Here are 10 crystals of space group Pmm2 that contain sulfur, each with its mean nearest-neighbour distance and density. The numbers come from calculations with PBE, run in SIESTA.

```
crystal,mean nearest-neighbour distance (Å),density (g/cm³)
Hg4Te3S,2.708,7.704
ZnHgTeS,2.518,6.469
ZnHgSeS,2.478,6.171
Zr3HfS8,2.549,4.709
Zn2Cd2SeS3,2.455,4.562
CsInSO,2.431,4.347
CsGaSO,2.292,4.272
CsAlSO,2.247,3.719
NaInSO,2.288,3.584
KInSO,2.360,3.358
```

Of all the crystals here, Hg4Te3S has the largest mean nearest-neighbour distance, at 2.708 Å. CsAlSO has the smallest, at 2.247 Å. The mean nearest-neighbour distance and the density mostly move together. A larger mean nearest-neighbour distance usually comes with a higher density. Compare KInSO with CsAlSO. The mean nearest-neighbour distance is 2.360 Å for KInSO and 2.247 Å for CsAlSO. The density is 3.358 g/cm³ for KInSO and 3.719 g/cm³ for CsAlSO. So KInSO has the larger mean nearest-neighbour distance but the lower density. In CsAlSO 2.247 Å, CsGaSO 2.292 Å, CsInSO 2.431 Å, a single element moves down its group. The mean nearest-neighbour distance climbs steadily along the way.

With PBE, crystals usually come out slightly too large. Their densities are then slightly too low. These results say nothing about whether each crystal can be made. Some of them are purely theoretical.